The table lists the band gaps of 10 crystals that contain tellurium, calculated with AM05 in SIESTA. The structures had been relaxed beforehand with PBEsol. Mean atomic mass is set by the formula alone and is not a calculated quantity.

| crystal | mean atomic mass (u) | band gap (eV) |
|---|---|---|
| Mn2TeSe (P-6m2) | 79.11 | 0.00 |
| Mn2TeSe (Cm) | 79.11 | 0.87 |
| Zn2TeSe (R3m) | 84.33 | 0.68 |
| CrAgTe2 (P-3m1) | 103.77 | 0.00 |
| Cd3TeSe2 (P-3m1) | 103.80 | 0.00 |
| GeSn4Te4Se (R3m) | 113.68 | 0.17 |
| Cd2Hg2Te3Se (P3m1) | 135.97 | 0.00 |
| Pb3TeSe2 (P-3m1) | 151.19 | 0.48 |
| Pb5Te2Se3 (C2/m) | 152.81 | 0.49 |
| Pb3Te2Se (I4/mmm) | 159.30 | 0.41 |

Here the mean atomic mass does not follow the band gap in any obvious way.